Results for crystals that contain caesium: minimum direct gap, maximum zone-centre phonon frequency without LO shift, mean nearest-neighbour distance and static permittivity

Calculations with PBEsol in the unnamed plane-wave code yield the minimum direct gap, maximum zone-centre phonon frequency without LO shift, mean nearest-neighbour distance and static permittivity for 8 crystals that contain caesium. These values make up the table. Calculations of this kind do not show whether all of these crystals can be made. Some of them exist only on paper.

| crystal | structure | minimum direct gap (eV) | max. phonon at Γ, no LO shift (cm⁻¹) | mean nearest-neighbour distance (Å) | static relative permittivity |
|---|---|---|---|---|---|
| Cs2LiYCl6 | Fm-3m | 4.841 | 281.33 | 2.7927 | 10.1 |
| CsPH2O4 | P2_1 | 5.392 | 2526.68 | 1.4612 | 7.1 |
| CsInS2 | I4/mcm | 2.124 | 325.46 | 2.7370 | 8.3 |
| CsBe2BO3F2 | R32 | 6.073 | 1285.98 | 1.6231 | 5.3 |
| Cs2GeF6 | Fm-3m | 6.331 | 572.94 | 2.1244 | 6.0 |
| CsAu3Se2 | P-3m1 | 1.840 | 245.31 | 2.6550 | 9.5 |
| Cs5RbF6 | P-3m1 | 5.735 | 236.37 | 2.9402 | 9.5 |
| Cs2TeCl6 | Fm-3m | 2.782 | 278.09 | 2.8005 | 7.5 |

The maximum zone-centre phonon frequency without LO shift and the static permittivity broadly run in opposite directions. Compare Cs2LiYCl6 with CsAu3Se2. The maximum zone-centre phonon frequency without LO shift is 281.33 cm⁻¹ for Cs2LiYCl6 and 245.31 cm⁻¹ for CsAu3Se2. The static permittivity, however, is 10.1 for Cs2LiYCl6 and 9.5 for CsAu3Se2, so it is higher for Cs2LiYCl6. The static permittivity is highest for Cs2LiYCl6 (10.1). It is lowest for CsBe2BO3F2 (5.3). Cs2LiYCl6 and Cs2TeCl6 have nearly the same maximum zone-centre phonon frequency without LO shift, 281.33 cm⁻¹ and 278.09 cm⁻¹. Their static permittivities differ clearly, at 10.1 and 7.5. Of the crystals in the table, 3 contain fluorine. Their static permittivity averages 6.9, against 8.5 for the others.